We calculated density and mean nearest-neighbour distance for 11 crystals of space group P4/mmm. The method was LDA and the program was SIESTA. The results are collected in the table below. The mean atomic mass is not a calculated result. It follows directly from the formula of each crystal. LDA usually gives volumes slightly smaller than measured ones. The densities are therefore slightly too high.

| crystal | density (g/cm³) | mean nearest-neighbour distance (Å) | mean atomic mass (u) |
|---|---|---|---|
| SrFeCO2 | 5.6 | 2.0323 | 37 |
| WS2O | 5.5 | 2.0939 | 66 |
| ZrSnPb2O6 | 8.7 | 2.2042 | 72 |
| Ni3IrSi8 | 6.2 | 2.3327 | 49 |
| VCr | 7.3 | 2.4638 | 51 |
| BaMgO2 | 5.0 | 2.5137 | 48 |
| Al2RhIr | 11.1 | 2.5656 | 87 |
| TaAlRu2 | 12.1 | 2.6288 | 103 |
| Mn2AlAu | 10.0 | 2.6301 | 83 |
| Al5RuW2 | 8.7 | 2.6659 | 75 |
| In2TeSe | 7.2 | 3.1413 | 109 |

For the density, the two ends of the range are TaAlRu2 and BaMgO2. TaAlRu2 sits at the top with 12.1 g/cm³, and BaMgO2 sits at the bottom with 5.0 g/cm³. On the whole, a higher mean atomic mass goes with a higher density in this table. A few crystals may not follow this. In2TeSe and Mn2AlAu go against this tendency. In2TeSe has the higher mean atomic mass of the two (109 u and 83 u), but its density of 7.2 g/cm³ is lower than that of Mn2AlAu, which is 10.0 g/cm³. The atoms of In2TeSe are heavier than those of Mn2AlAu, yet In2TeSe is the less dense of the two. The reason is that they take up more room, 25.0 Å³ per atom against 13.9 Å³. Density is the mean atomic mass divided by the volume per atom, so the extra room more than makes up for the heavier atoms. For the density, a mean of 10.5 g/cm³ holds for the 4 crystals that contain aluminium, and a mean of 6.5 g/cm³ for the others.